# Table: maximum atomic spin moment and gap between filled and empty levels of point defects in crystals that contain silicon

Calculated maximum atomic spin moment and gap between filled and empty levels for 6 point defects in crystals that contain silicon are tabulated here. Method: AM05, program: Quantum ESPRESSO. The crystal structures had been relaxed with PBEsol before these calculations.

| crystal | crystal structure | defect | max. spin moment of an atom (μB) | gap between filled and empty levels (eV) |
|---|---|---|---|---|
| SiGe5N8 | Pm | Ge vacancy (site 4 of 5), cell of 27 atoms | 0.59 | 0.000 |
| Al2SiO5 | P-1 | Si vacancy (site 1 of 2), cell of 31 atoms | 0.74 | 0.000 |
| SiGe2SnO8 | Cmmm | Ge vacancy, cell of 23 atoms | 0.47 | 0.000 |
| ZrHfSi2O8 | I-4 | Cl-doped, cell of 24 atoms | 0.27 | 0.067 |
| Si3N4 | P31c | Se-doped, cell of 28 atoms | 0.08 | 0.299 |
| TiSiO4 | F-43m | Bi-doped, cell of 24 atoms | 0.16 | 0.345 |

The Si vacancy in Al2SiO5 has the largest maximum atomic spin moment (0.74 μB), Se-doped Si3N4 the smallest (0.08 μB). In most cases a larger gap between filled and empty levels comes with a smaller maximum atomic spin moment. Not every pair follows this. For Bi-doped TiSiO4 the gap between filled and empty levels is 0.345 eV, for Se-doped Si3N4 it is 0.299 eV, yet the maximum atomic spin moment of Bi-doped TiSiO4, at 0.16 μB, is larger than the 0.08 μB of Se-doped Si3N4.